Electron affinity, surface energy, band gap and mean nearest-neighbour distance across films that contain oxygen

We collect here the electron affinity, surface energy, band gap and mean nearest-neighbour distance of 11 films that contain oxygen. r2SCAN+rVV10 calculations in the unnamed code provide every value.

```json
[
  {"crystal": "LiTaO3(11-20)", "crystal structure": "R3c", "film": "5.2 Å", "electron affinity (eV)": 2.162, "surface energy (J/m²)": 1.39, "band gap (eV)": 4.43, "mean nearest-neighbour distance (Å)": 1.8594},
  {"crystal": "ScInO3(0001)", "crystal structure": "R-3", "film": "9.5 Å", "electron affinity (eV)": 3.113, "surface energy (J/m²)": 1.56, "band gap (eV)": 3.51, "mean nearest-neighbour distance (Å)": 2.0562},
  {"crystal": "TaInO4(001)", "crystal structure": "P2/c", "film": "10.4 Å", "electron affinity (eV)": 3.717, "surface energy (J/m²)": 1.75, "band gap (eV)": 3.33, "mean nearest-neighbour distance (Å)": 1.9347},
  {"crystal": "Ca2SnO4(100)", "crystal structure": "Pbam", "film": "14.3 Å", "electron affinity (eV)": 3.715, "surface energy (J/m²)": 1.95, "band gap (eV)": 2.11, "mean nearest-neighbour distance (Å)": 2.1269},
  {"crystal": "TaVO5(010)", "crystal structure": "P2_1/m", "film": "7.5 Å", "electron affinity (eV)": 4.939, "surface energy (J/m²)": 0.78, "band gap (eV)": 2.01, "mean nearest-neighbour distance (Å)": 1.7610},
  {"crystal": "Bi2SO2(100)", "crystal structure": "Pnnm", "film": "3.8 Å", "electron affinity (eV)": 3.139, "surface energy (J/m²)": 0.56, "band gap (eV)": 2.00, "mean nearest-neighbour distance (Å)": 2.2402},
  {"crystal": "BiVO4(100)", "crystal structure": "P4/nbm", "film": "11.2 Å", "electron affinity (eV)": 5.322, "surface energy (J/m²)": 0.43, "band gap (eV)": 2.00, "mean nearest-neighbour distance (Å)": 1.8145},
  {"crystal": "TiGeO4(100)", "crystal structure": "Cmmm", "film": "9.6 Å", "electron affinity (eV)": 6.272, "surface energy (J/m²)": 1.11, "band gap (eV)": 1.54, "mean nearest-neighbour distance (Å)": 1.8508},
  {"crystal": "MgVO3(010)", "crystal structure": "Cmcm", "film": "20.3 Å", "electron affinity (eV)": 3.743, "surface energy (J/m²)": 0.98, "band gap (eV)": 1.46, "mean nearest-neighbour distance (Å)": 1.8172},
  {"crystal": "WO3(100)", "crystal structure": "P4/ncc", "film": "13.1 Å", "electron affinity (eV)": 7.537, "surface energy (J/m²)": 1.12, "band gap (eV)": 1.45, "mean nearest-neighbour distance (Å)": 1.7875},
  {"crystal": "PbO2(010)", "crystal structure": "Pbcn", "film": "8.9 Å", "electron affinity (eV)": 7.064, "surface energy (J/m²)": 1.25, "band gap (eV)": 0.60, "mean nearest-neighbour distance (Å)": 2.1085}
]
```

The band gap ranges from 0.60 eV for PbO2(010) to 4.43 eV for LiTaO3(11-20). The table shows a tendency for the electron affinity to decrease as the band gap increases. One exception involves TaInO4(001) and Bi2SO2(100). Although TaInO4(001) has the larger band gap, with 3.33 eV against 2.00 eV, its electron affinity of 3.717 eV is larger than that of Bi2SO2(100), 3.139 eV. The 3 crystals that contain tantalum have a mean band gap of 3.26 eV, the others one of 1.83 eV. MgVO3(010) and WO3(100) have nearly the same band gap, 1.46 eV and 1.45 eV, but their electron affinity differs clearly: 3.743 eV against 7.537 eV.